The table lists the Debye temperature, maximum zone-centre phonon frequency without LO shift and Poisson's ratio of 17 crystals that contain zirconium, calculated with SevenNet-l3i5+D3(BJ) in SevenNet 0.13.0.

| crystal | structure | elastic Debye temperature (K) | max. phonon at Γ, no LO shift (cm⁻¹) | Poisson's ratio |
|---|---|---|---|---|
| ZrSi5N8 | R-3m | 981 | 932.04 | 0.24 |
| ZrGeO4 | Cmmm | 629 | 758.51 | 0.30 |
| Zr4HfO10 | I4/mmm | 547 | 673.96 | 0.33 |
| ZrHfGe2O8 | I-4 | 530 | 761.96 | 0.33 |
| Ba2SrZr3O9 | P4/mmm | 528 | 760.78 | 0.26 |
| Zr3Hf2O10 | R-3m | 525 | 623.67 | 0.32 |
| Ba2ZrSnO6 | P4/mmm | 508 | 696.54 | 0.24 |
| ZrTiZn2O6 | R3 | 508 | 736.46 | 0.35 |
| BaSrZr2O6 | Pmm2 | 501 | 743.72 | 0.28 |
| Zr2GeO6 | P-3m1 | 501 | 604.30 | 0.37 |
| Ba2ZrPbO6 | P4/mmm | 433 | 663.11 | 0.26 |
| Sr2ZrTiO6 | Amm2 | 386 | 758.86 | 0.37 |
| ZrHf3O8 | C222 | 332 | 796.99 | 0.40 |
| Na3ZrF8 | Cmcm | 297 | 578.00 | 0.30 |
| ZrNb2Si3O12 | P1 | 277 | 1030.26 | 0.33 |
| Zr2NiPtGe2 | P-4m2 | 277 | 237.19 | 0.37 |
| ZrHf2Si3O12 | P1 | 249 | 1052.04 | 0.33 |

The maximum zone-centre phonon frequency without LO shift showed no clear dependence on Poisson's ratio across the table. The mean maximum zone-centre phonon frequency without LO shift was 1004.78 cm⁻¹ for the 3 crystals that contain silicon, and 671.00 cm⁻¹ for the rest.